**Static permittivity, Grüneisen parameter and electronic permittivity of crystals that contain sulfur**

We list 10 crystals that contain sulfur in the table below. Each row shows the static permittivity, Grüneisen parameter and electronic permittivity of one crystal. These values were computed with PBEsol in VASP 6.6.1.

| crystal | static relative permittivity | Grüneisen parameter at 300 K | electronic relative permittivity |
|---|---|---|---|
| Ba4Se3S (Pm-3m) | 15 | 1.5 | 5.37 |
| K4Li4Se3S (I4mm) | 8 | 1.4 | 4.03 |
| AlGaHgS4 (I-4) | 11 | 0.6 | 6.51 |
| Mg5Se4S (Immm) | 17 | 1.7 | 6.40 |
| ZnSO4 (I-4) | 5 | 0.2 | 2.41 |
| Be2SeS (P-4m2) | 8 | 0.8 | 5.78 |
| CaSO4 (Cmcm) | 7 | 1.2 | 2.74 |
| BeS (zinc blende) | 7 | 0.8 | 5.39 |
| Mg3ZnS4 (P-43m) | 7 | 0.6 | 4.55 |
| Li8Te3S (Pm-3m) | 8 | 1.3 | 4.88 |

Where the Grüneisen parameter is larger, the static permittivity is usually higher too. CaSO4 and AlGaHgS4 form an exception. CaSO4 has the larger Grüneisen parameter of the two, with 1.2 against 0.6. Its static permittivity, however, is lower, with 7 against 11.